We calculated the Fermi velocities of 17 crystals that contain indium. The method was PBE, and the runs were done in FLEUR. Before these calculations, the crystal structures had been relaxed. The method for that was PBEsol. The mean atomic mass is given by the composition. The calculations do not produce it.

\begin{tabular}{lrrr}
\hline
crystal & structure & mean Fermi velocity (×10⁵ m/s) & mean atomic mass (u) \\
\hline
InAu2Sb & P4/mmm & 8.71 & 157.6 \\
GaInBi2 & P-4m2 & 6.35 & 150.6 \\
InTe & CsCl type & 7.98 & 121.2 \\
AgInTe2 & R-3m & 6.31 & 119.5 \\
InSb & I-4m2 & 12.01 & 118.3 \\
InAuSe2 & P3m1 & 3.49 & 117.4 \\
In3Sn & Cm & 8.47 & 115.8 \\
YIn3 & Cu3Au type & 7.12 & 108.3 \\
In2CuAg & P3m1 & 9.16 & 100.3 \\
GaIn & R-3m & 13.98 & 92.3 \\
ZrZn2In & P4/mmm & 6.10 & 84.2 \\
InNi3 & I4/mmm & 2.36 & 72.7 \\
InFeCo2 & Heusler & 5.84 & 72.1 \\
ZnAlIn & P4mm & 9.69 & 69.1 \\
NaIn & Fd-3m & 7.43 & 68.9 \\
LiIn & R-3m & 9.13 & 60.9 \\
LiIn & Fd-3m & 6.19 & 60.9 \\
\hline
\end{tabular}

Sorting by Fermi velocity does not sort the mean atomic mass. The two look unrelated in this set of crystals.